**Effective electron mass and band gap of crystals that contain sulfur**

This table covers effective electron mass and band gap for 12 crystals that contain sulfur. The numbers come from calculations. They were run in VASP with r2SCAN+D4. A separate method was used for the structures. They were relaxed with r2SCAN+D3(BJ) first. The atomic mass column needs no calculation. The formula fixes it.

```
crystal       structure  mean atomic mass (u)  electron mass (mₑ)  band gap (eV)
Sb2TeSeS            R3m                    96                0.14          0.752
Ga2In2Te2SeS         Cm                    92                0.14          0.710
Ga4Te2SeS            Cm                    81                0.22          0.887
Bi5SbS9              Cm                    97                0.23          0.923
GaIn3Te2SeS          Cm                    98                0.13          0.792
Al4Se3S            P3m1                    47                0.49          1.509
Bi5SbTe8S            Cm                   148                0.16          0.766
Bi5SbTe4S5           Cm                   122                0.19          0.545
BiSBr              Pnma                   107                0.43          2.304
Bi5SbTe2S7           Cm                   110                0.19          0.669
Bi3SbTe4S2           Cm                   132                0.14          0.555
HgH3CSO3           C2/c                    33                0.65          3.506
```

The band gap and the effective electron mass tend to rise together. A larger band gap usually comes with a larger effective electron mass. Some crystals may not follow. Not every pair fits. GaIn3Te2SeS has the larger band gap, 0.792 eV compared with 0.545 eV for Bi5SbTe4S5. Its effective electron mass, 0.13 mₑ, is smaller than the 0.19 mₑ of Bi5SbTe4S5. Among these crystals, HgH3CSO3 has the largest effective electron mass. GaIn3Te2SeS has the smallest one. Group the crystals by whether they contain tellurium. The 8 that do average 0.16 mₑ in effective electron mass. The others average 0.45 mₑ.